**Calculated mean nearest-neighbour distance, density of states near the Fermi level and density for crystals of space group Cmmm**

For 13 crystals of space group Cmmm we calculated mean nearest-neighbour distance, density of states near the Fermi level and density with r2SCAN+rVV10, using the unnamed plane-wave code, and collected the results in the table. The mean atomic mass is fixed by the chemical formula rather than computed.

```
crystal   mean atomic mass (u)  mean nearest-neighbour distance (Å)  DOS within 0.2 eV of the Fermi level (states/eV per atom)  density (g/cm³)
TiW2                       139                               2.6841                                                       0.89             14.6
TaNb                       137                               2.8475                                                       1.33             12.7
In3Ni2Au                   110                               2.6494                                                       0.48              9.9
In3CoNi2                    87                               2.5733                                                       0.56              8.6
In3Ni2Ag                    95                               2.6440                                                       0.48              8.5
In3Ni2Cu                    88                               2.6040                                                       0.42              8.5
Sb4TeSO4                    71                               2.4412                                                       0.07              6.8
Zr4C3O                      52                               2.3127                                                       0.23              6.8
BaNi3O4                     47                               1.9669                                                       0.44              5.5
Ti4C3O                      30                               2.1293                                                       0.31              5.1
TiSi                        38                               2.6337                                                       0.51              4.4
Ba3Ni                      118                               3.0478                                                       0.75              4.1
Ba3Cu                      119                               3.1860                                                       1.41              3.8
```

No crystal here exceeds the density of states near the Fermi level of Ba3Cu, which is 1.41 states/eV per atom, and none falls below that of Sb4TeSO4, which is 0.07 states/eV per atom. Crystals with a higher density of states near the Fermi level mostly have a larger mean nearest-neighbour distance as well. The tendency does not hold for BaNi3O4 and Sb4TeSO4. The density of states near the Fermi level of BaNi3O4 is higher, at 0.44 states/eV per atom against 0.07 states/eV per atom, but its mean nearest-neighbour distance is smaller: 1.9669 Å against 2.4412 Å. Averaged over the 4 crystals that contain oxygen, the density of states near the Fermi level is 0.26 states/eV per atom, against 0.76 states/eV per atom for the rest.